# Volume per atom, band gap, net spin moment per atom and density across crystals that contain oxygen

This brief covers 6 crystals that contain oxygen. For each, it gives volume per atom, band gap, net spin moment per atom and density. The values come from r2SCAN calculations run in the unnamed plane-wave code.

```
crystal    structure  volume per atom (Å³)  band gap (eV)  net moment per atom (μB)  density (g/cm³)
NbGaCu4O8      I-4m2                 11.39           0.84                       0.3              5.7
HfTiV2O8          Cm                 11.95           0.63                       0.2              5.3
MnSO4           Cmcm                 12.06           2.69                       0.8              3.5
SrYFe2O5      P4/mmm                 12.24           0.00                       0.9              5.6
SrRu2PbO6     Pmn2_1                 12.26           0.00                       0.4              8.0
HfCdCu2O4      P-3m1                 14.04           0.00                       0.0              7.1
```

- The highest density belongs to SrRu2PbO6, at 8.0 g/cm³. The lowest belongs to MnSO4, at 3.5 g/cm³.
- Sorting by density roughly reverses the order by band gap. The crystals with a higher density mostly show a smaller band gap.
- Compare NbGaCu4O8 with HfTiV2O8. The density of NbGaCu4O8 is higher, at 5.7 g/cm³ against 5.3 g/cm³. The band gap of NbGaCu4O8 is larger, at 0.84 eV against 0.63 eV. This breaks the trend.